Computed Fermi velocities for crystals of two elements

Here are the Fermi velocities I calculated for 6 crystals of two elements, using revPBE as implemented in FLEUR MaX-R8.1. For the structures, I took the ones previously relaxed with PBEsol. The mean atomic mass follows from the formula of each crystal and is not one of the calculated results.

\begin{tabular}{lrrr}
\hline
crystal & structure & mean atomic mass (u) & mean Fermi velocity (×10⁵ m/s) \\
\hline
DyAs & rock salt & 118.7 & 0.25 \\
TiTa & R-3m & 114.4 & 4.32 \\
NiAg & R-3m & 83.3 & 3.09 \\
FeCu & R-3m & 59.7 & 3.79 \\
AlNi & WC type & 42.8 & 6.19 \\
ScB2 & P6/mmm & 22.2 & 6.04 \\
\hline
\end{tabular}

The Fermi velocity tends to move opposite to the mean atomic mass, in the sense that crystals whose mean atomic mass is higher mostly have a lower Fermi velocity. An example that does not follow the pattern is TiTa, whose mean atomic mass of 114.4 u exceeds the 83.3 u of NiAg, while the Fermi velocity of TiTa (4.32 ×10⁵ m/s) is higher than that of NiAg (3.09 ×10⁵ m/s). AlNi comes out with the highest Fermi velocity in the table (6.19 ×10⁵ m/s), and DyAs with the lowest Fermi velocity (0.25 ×10⁵ m/s).